### Crystals that contain strontium compared by band gap and effective electron mass

SIESTA calculations at the BLYP level gave the band gap and effective electron mass of 6 crystals that contain strontium shown in the table. The crystal structures had been relaxed with r2SCAN before these calculations. The column of mean atomic mass is derived from the formula of each crystal rather than calculated. The band gaps obtained with BLYP are generally smaller than those from measurements.

```json
[
  {"crystal": "SrAgHS", "structure": "P4/nmm", "band gap (eV)": 1.469, "mean atomic mass (u)": 57, "electron mass (mₑ)": 0.273},
  {"crystal": "BaSr2Cl6", "structure": "P-6", "band gap (eV)": 4.750, "mean atomic mass (u)": 58, "electron mass (mₑ)": 0.599},
  {"crystal": "SrAgSF", "structure": "P4/nmm", "band gap (eV)": 1.402, "mean atomic mass (u)": 62, "electron mass (mₑ)": 0.340},
  {"crystal": "SrAgSCl", "structure": "P4/nmm", "band gap (eV)": 1.383, "mean atomic mass (u)": 66, "electron mass (mₑ)": 0.289},
  {"crystal": "SrCaCd4P4", "structure": "C2/m", "band gap (eV)": 0.914, "mean atomic mass (u)": 70, "electron mass (mₑ)": 0.102},
  {"crystal": "SrAgSBr", "structure": "P4/nmm", "band gap (eV)": 0.992, "mean atomic mass (u)": 77, "electron mass (mₑ)": 0.345}
]
```

For most crystals in the table, a higher mean atomic mass corresponds to a smaller band gap. One exception is BaSr2Cl6. Its mean atomic mass is higher than that of SrAgHS (58 u against 57 u), but its band gap, 4.750 eV, is larger than that of SrAgHS, 1.469 eV. For SrAgSF 1.402 eV, SrAgSCl 1.383 eV, SrAgSBr 0.992 eV, where only one element changes down its group, the band gap becomes smaller at every step.